**Crystals that contain nickel: longitudinal speed of sound, formation energy and transverse speed of sound**

The table lists the longitudinal speed of sound, formation energy and transverse speed of sound of 13 crystals that contain nickel, calculated with PET-OMat-S in UPET 0.3.1.

| crystal | longitudinal speed of sound (km/s) | formation energy (eV/atom) | transverse speed of sound (km/s) |
|---|---|---|---|
| Co3Ni2 (P-3m1) | 5.605 | 0.00 | 3.144 |
| Co7Ni (Pmm2) | 5.577 | -0.01 | 3.236 |
| Al5NiRh4 (P4/m) | 5.585 | -0.98 | 2.356 |
| Ni5PdC2 (C2) | 5.590 | 0.08 | 2.619 |
| MnFeCo2Ni2Pt2 (Pmmm) | 4.770 | -0.17 | 2.753 |
| ThNi (Pnma) | 3.202 | -0.43 | 1.411 |
| FeNi3Pt4 (P-4m2) | 4.500 | -0.13 | 2.277 |
| CoNi4Si10 (Immm) | 6.496 | -0.39 | 3.051 |
| Mn5Ni4Pt3 (Pm) | 4.384 | -0.17 | 2.506 |
| AlNiCu2 (Cmmm) | 5.206 | -0.17 | 2.382 |
| Al2NiCu (P4/mmm) | 6.030 | -0.44 | 3.098 |
| Fe2CoNiB2 (Fmm2) | 6.963 | -0.26 | 3.816 |
| NbNi4Sn (F-43m) | 5.088 | -0.17 | 2.254 |

Where the longitudinal speed of sound is higher, the transverse speed of sound is usually higher as well. Compared with MnFeCo2Ni2Pt2, Al5NiRh4 has the higher longitudinal speed of sound (5.585 km/s against 4.770 km/s) and still the lower transverse speed of sound (2.356 km/s against 2.753 km/s). Averaged over the 5 crystals that contain cobalt, the transverse speed of sound is 3.200 km/s, against 2.363 km/s for the rest.